Results for films that contain oxygen: surface energy, electron affinity, band gap and ionisation energy

Listed below are 6 films that contain oxygen together with their surface energy, electron affinity, band gap and ionisation energy, as calculated with PBEsol using SIESTA.

```
crystal	crystal structure	film	surface energy (J/m²)	electron affinity (eV)	band gap (eV)	ionisation energy (eV)
BaNiO3(11-20)	P6_3mc	8.4 Å	1.075	4.2	0.46	4.6
InAgO2(11-20)	R-3m	6.6 Å	1.030	4.6	0.60	5.2
MgCd2O3(10-10)	P-3m1	5.6 Å	1.617	4.9	0.72	5.7
Al4GeO8(001)	C2/m	22.7 Å	1.954	4.7	1.99	6.7
HfSnO4(010)	Cmmm	6.8 Å	1.077	5.0	2.57	7.5
NaTaO3(001)	Pnma	10.9 Å	1.191	3.4	2.85	6.2
```

The highest ionisation energy in the table belongs to HfSnO4(010) (7.5 eV), the lowest to BaNiO3(11-20) (4.6 eV). For most pairs of crystals, the one with the larger band gap also has the higher ionisation energy. One counterexample is NaTaO3(001), whose band gap of 2.85 eV is larger than that of Al4GeO8(001) (1.99 eV). Its ionisation energy of 6.2 eV is nevertheless lower than the 6.7 eV found for Al4GeO8(001).